The table lists minimum optical phonon frequency, mean nearest-neighbour distance, bulk modulus and transverse speed of sound for 7 crystals of three elements, calculated with SevenNet-0 in SevenNet.

| crystal | structure | min. optical phonon at Γ (cm⁻¹) | mean nearest-neighbour distance (Å) | bulk modulus (GPa) | transverse speed of sound (km/s) |
|---|---|---|---|---|---|
| PdPtSi2 | Pmn2_1 | 42.60 | 2.4455 | 153.34 | 1.7 |
| VCr2Sn | Heusler | 45.57 | 2.6361 | 182.85 | 1.0 |
| Al2TeS2 | I4_1md | 55.33 | 2.3365 | 19.97 | 2.2 |
| HfMoO4 | P2_1/c | 85.13 | 2.0489 | 179.06 | 2.9 |
| VMnBi2 | P-3m1 | 85.84 | 2.8598 | 55.71 | 1.5 |
| Nb6GaPb | Pm-3 | 92.27 | 2.6471 | 171.03 | 2.3 |
| Ni3SeO6 | R3 | 147.87 | 1.9082 | 152.96 | 3.5 |

Of all crystals here, VCr2Sn has the highest bulk modulus and Al2TeS2 the lowest. Sorting by the minimum optical phonon frequency leaves the bulk modulus without a clear pattern. With almost equal minimum optical phonon frequency (85.13 cm⁻¹ and 85.84 cm⁻¹), HfMoO4 and VMnBi2 still differ in bulk modulus, at 179.06 GPa and 55.71 GPa.